## Table: volume per atom, density and formation energy of crystals of space group P3m1 that contain nitrogen

I've put the volume per atom, density and formation energy of 10 crystals of space group P3m1 that contain nitrogen into the table below. The figures come from PET-MAD-S 1.6 calculations run in UPET.

```json
[
  {"crystal": "InTlN2", "volume per atom (Å³)": 16.5, "density (g/cm³)": 8.717, "formation energy (eV/atom)": 0.3592},
  {"crystal": "ZrZnN2", "volume per atom (Å³)": 12.2, "density (g/cm³)": 6.264, "formation energy (eV/atom)": -1.1739},
  {"crystal": "Al3BN4", "volume per atom (Å³)": 9.3, "density (g/cm³)": 3.287, "formation energy (eV/atom)": -1.3266},
  {"crystal": "AlGa3As2N2", "volume per atom (Å³)": 16.6, "density (g/cm³)": 5.180, "formation energy (eV/atom)": -0.3109},
  {"crystal": "GaIn2BN4", "volume per atom (Å³)": 12.1, "density (g/cm³)": 6.271, "formation energy (eV/atom)": -0.0818},
  {"crystal": "GaBiN2", "volume per atom (Å³)": 16.0, "density (g/cm³)": 7.939, "formation energy (eV/atom)": 0.2525},
  {"crystal": "Al3In5N8", "volume per atom (Å³)": 13.5, "density (g/cm³)": 5.878, "formation energy (eV/atom)": -0.5832},
  {"crystal": "ZrTaNb4N6", "volume per atom (Å³)": 10.9, "density (g/cm³)": 9.253, "formation energy (eV/atom)": -1.4299},
  {"crystal": "Ga3SbN2", "volume per atom (Å³)": 16.0, "density (g/cm³)": 6.207, "formation energy (eV/atom)": -0.2987},
  {"crystal": "YAl2InN4", "volume per atom (Å³)": 13.5, "density (g/cm³)": 4.814, "formation energy (eV/atom)": -1.0935}
]
```

The volume per atom is largest for AlGa3As2N2, at 16.6 Å³, and smallest for Al3BN4, at 9.3 Å³. The table suggests that the formation energy tends to be higher in crystals whose volume per atom is larger, at least as a rule. AlGa3As2N2 goes against this: its volume per atom is larger than that of GaBiN2 (16.6 Å³ against 16.0 Å³), yet its formation energy is lower (-0.3109 eV/atom against 0.2525 eV/atom). Compare ZrZnN2 and GaIn2BN4: nearly equal in volume per atom (12.2 Å³, 12.1 Å³), yet clearly apart in formation energy (-1.1739 eV/atom, -0.0818 eV/atom). Split the table into the 4 crystals that contain gallium and the rest, and the mean volume per atom is 15.2 Å³ in the first group and 12.7 Å³ in the second.